Using SIESTA with RPBE, the band gap and effective electron mass were calculated for 7 crystals that contain germanium. The table shows the results. The crystal structures were relaxed beforehand with PBE, a different method from the one used for these values.

| crystal | structure | band gap (eV) | electron mass (mₑ) |
|---|---|---|---|
| HfGeO4 | I4_1/a | 4.12 | 0.724 |
| MgZnSiGeO6 | R3 | 3.53 | 0.325 |
| Mg2GeSnO6 | R3 | 3.02 | 0.303 |
| Si3Ge3N8 | R-3m | 2.56 | 0.334 |
| Zn2GeSnO6 | R3 | 1.76 | 0.200 |
| SiGe2Sn3N8 | Pm | 0.96 | 0.204 |
| Si7Ge3 | R3m | 0.66 | 0.283 |

- On the whole, the effective electron mass is larger where the band gap is larger.
- Compare Zn2GeSnO6 with Si7Ge3. The band gap of Zn2GeSnO6 is larger (1.76 eV against 0.66 eV), while its effective electron mass is smaller (0.200 mₑ against 0.283 mₑ).
- The band gap ranges from 0.66 eV for Si7Ge3 to 4.12 eV for HfGeO4.